**Crystals that contain oxygen compared by maximum atomic spin moment, density of states near the Fermi level and degree of spin polarisation near the Fermi level**

The table collects calculated maximum atomic spin moment, density of states near the Fermi level and degree of spin polarisation near the Fermi level for 12 crystals that contain oxygen. The method was PW91, and the program VASP 6.6.1. All structures had first been relaxed with PBE, and the calculations were then done on them. Note the difference in kind: the mean atomic mass comes from the formula, not from the calculations.

```
crystal    structure  mean atomic mass (u)  max. spin moment of an atom (μB)  DOS within 0.2 eV of the Fermi level (states/eV per atom)  degree of spin polarisation (%)
Ba2RuO4       I4/mmm                  62.8                             0.233                                                        0.6                              3.2
ZnCd2CuO4       P3m1                  52.2                             0.334                                                        0.5                             50.9
YTiO3       P6_3/mmc                  37.0                             0.376                                                        0.5                             51.0
TiTaO4          Cmmm                  48.8                             0.491                                                        0.6                             48.1
CrHg2O4       I4/mmm                  73.9                             0.902                                                        0.4                             11.7
HfRuPb2O6       C2/m                  79.0                             1.366                                                        0.3                             91.0
Ba2RuSnO6     P4/mmm                  59.0                             1.370                                                        0.4                             42.6
Sr2HfRuO6       C2/m                  55.1                             1.395                                                        0.3                             95.2
Ca2TiCrO6     P4/mmm                  27.6                             1.776                                                        0.3                             95.5
Ba2MnCrO6      P-3m1                  47.8                             2.181                                                        0.5                             78.1
LaFeSO2       P4/mmm                  51.8                             2.524                                                        0.6                             62.1
MnRuO3           R3c                  40.8                             3.261                                                        0.4                             92.2
```

The largest maximum atomic spin moment in the table belongs to MnRuO3, at 3.261 μB, and the smallest to Ba2RuO4, at 0.233 μB. By and large, maximum atomic spin moment and degree of spin polarisation near the Fermi level rise together in this table, with a larger maximum atomic spin moment usually meaning a higher degree of spin polarisation near the Fermi level.

Not every pair fits, however. For CrHg2O4 and ZnCd2CuO4 the maximum atomic spin moment is 0.902 μB and 0.334 μB, and the degree of spin polarisation near the Fermi level is 11.7 % and 50.9 %, so the larger maximum atomic spin moment here goes with the lower degree of spin polarisation near the Fermi level. HfRuPb2O6 and Ba2RuSnO6 have nearly the same maximum atomic spin moment (1.366 μB and 1.370 μB), but clearly different degree of spin polarisation near the Fermi level (91.0 % and 42.6 %).